Each of the 6 films that contain antimony below appears with its ionisation energy and electron affinity. The values come from calculations with PBE in GPAW with local orbitals. All calculations start from structures that PBEsol had already relaxed.

<table>
<tr><th>crystal</th><th>crystal structure</th><th>film</th><th>ionisation energy (eV)</th><th>electron affinity (eV)</th></tr>
<tr><td>Ga2SbAs(11-20)</td><td>R3m</td><td>6.2 Å</td><td>4.6</td><td>4.605</td></tr>
<tr><td>In2SbP(11-20)</td><td>P3m1</td><td>6.6 Å</td><td>4.9</td><td>4.192</td></tr>
<tr><td>GaSb(10-10)</td><td>–</td><td>8 Å, Sb at the surface</td><td>4.4</td><td>3.807</td></tr>
<tr><td>In3SbAs2(11-20)</td><td>P3m1</td><td>4.4 Å</td><td>4.8</td><td>3.402</td></tr>
<tr><td>CaPb2Sb2(0001)</td><td>–</td><td>8 Å, Pb at the surface</td><td>3.0</td><td>2.984</td></tr>
<tr><td>CaMg2Sb2(0001)</td><td>–</td><td>8 Å, Mg at the surface</td><td>4.0</td><td>2.555</td></tr>
</table>

The table shows a tendency for the ionisation energy to increase along with the electron affinity. Ga2SbAs(11-20) and In2SbP(11-20) run against this trend: Ga2SbAs(11-20) has the larger electron affinity (4.605 eV against 4.192 eV), yet its ionisation energy is lower, 4.6 eV against 4.9 eV. The electron affinity ranges from 2.555 eV for CaMg2Sb2(0001) to 4.605 eV for Ga2SbAs(11-20).